Calculated mean nearest-neighbour distance and ionisation energy of films that contain silicon

We ran PBEsol calculations in Quantum ESPRESSO 7.5 for 7 films that contain silicon. The table gives the resulting mean nearest-neighbour distance and ionisation energy for each of them.

```
crystal,crystal structure,film,mean nearest-neighbour distance (Å),ionisation energy (eV)
LaSi(010),Pnma,4.0 Å,2.6749,2.654
Si3Br(111),–,"9 Å, H-capped, Br at the surface",2.2902,5.289
CdSiP2(11-20),R3m,3.9 Å,2.2487,5.691
TiSiC2(11-20),P6_3mc,6.3 Å,1.8637,4.229
SnSiO4(010),Cmmm,9.7 Å,1.8480,7.014
SiSnSO3(010),–,"9 Å, S at the surface",1.8339,5.514
SiO2(001),rutile,5.4 Å,1.6746,7.962
```

Among these crystals, LaSi(010) has the largest mean nearest-neighbour distance, at 2.6749 Å, while SiO2(001) has the smallest mean nearest-neighbour distance, at 1.6746 Å. Crystals with a higher ionisation energy mostly have a smaller mean nearest-neighbour distance, though the trend is not strict. Not every crystal fits, though. Si3Br(111) has an ionisation energy of 5.289 eV against 4.229 eV for TiSiC2(11-20), but its mean nearest-neighbour distance, at 2.2902 Å, is larger than the 1.8637 Å of TiSiC2(11-20).